Each row of the table is one of 12 crystals that contain boron, with its band gap and width of the top valence band as obtained from PBEsol calculations in the unnamed code.

| crystal | structure | band gap (eV) | top valence band width (eV) |
|---|---|---|---|
| BAs | wurtzite | 1.0 | 4.70 |
| BN | zinc blende | 4.3 | 6.64 |
| B4C | Cm | 2.8 | 0.98 |
| AlBN2 | chalcopyrite | 2.7 | 1.08 |
| BN | wurtzite | 5.0 | 5.49 |
| B6As | R-3m | 2.6 | 0.94 |
| B2O3 | Cmc2_1 | 8.4 | 0.56 |
| BaZnBO3F | P-6 | 3.7 | 0.60 |
| B6P | R-3m | 2.4 | 0.94 |
| Al3BC | P6_3/mmc | 0.4 | 2.08 |
| BAs | P4_2/mnm | 0.6 | 3.56 |
| BAs | P6_422 | 0.3 | 3.01 |

The two ends of the band gap column are B2O3, whose value of 8.4 eV is the largest, and BAs (P6_422), whose value of 0.3 eV is the smallest. Knowing the band gap of a crystal in this set says little about its width of the top valence band. If only the 4 crystals that contain arsenic are considered, the mean band gap is 1.1 eV. The remaining crystals give a mean of 3.7 eV.